### Mean nearest-neighbour distance, energy above the bulk, layer spacing and density of states near the Fermi level of sheets that contain niobium

The table lists the mean nearest-neighbour distance, energy above the bulk, layer spacing and density of states near the Fermi level of 11 sheets that contain niobium. All values were calculated with rev-vdW-DF2 in VASP.

```
crystal         form  mean nearest-neighbour distance (Å)  energy above the bulk (J/m²)  layer spacing (Å)  DOS within 0.2 eV of the Fermi level (states/eV per atom)
Nb2CS2      2 layers                                 2.34                          0.41               8.57                                                      0.317
Nb2PdS6     2 layers                                 2.41                          0.40               5.85                                                      0.172
NbW3S8      2 layers                                 2.42                          0.45               6.03                                                      0.331
NbW3SeS7    2 layers                                 2.43                          0.42               6.12                                                      0.333
Nb2PdSe3S3  2 layers                                 2.45                          0.39               6.02                                                      0.188
NbS2        5 layers                                 2.48                          0.41               6.05                                                      0.924
NbCrSe4     2 layers                                 2.51                          0.38               6.14                                                      0.429
NbWSe4      2 layers                                 2.56                          0.42               6.45                                                      0.561
NbMoSe4     2 layers                                 2.56                          0.45               6.35                                                      0.675
NbTeSe      2 layers                                 2.67                          0.42               6.73                                                      1.035
HfNbTe2Se2  2 layers                                 2.70                          0.38               6.58                                                      0.563
```

NbTeSe has the highest density of states near the Fermi level in the table, 1.035 states/eV per atom. The lowest density of states near the Fermi level belongs to Nb2PdS6, at 0.172 states/eV per atom. Where the density of states near the Fermi level is higher, the mean nearest-neighbour distance is mostly larger too. Compare NbS2 with NbWSe4. With 0.924 states/eV per atom against 0.561 states/eV per atom, NbS2 has the higher density of states near the Fermi level. Its mean nearest-neighbour distance, however, is smaller, at 2.48 Å against 2.56 Å. Crystals that contain sulfur, 6 in all, average 0.378 states/eV per atom in density of states near the Fermi level, against 0.653 states/eV per atom for the rest.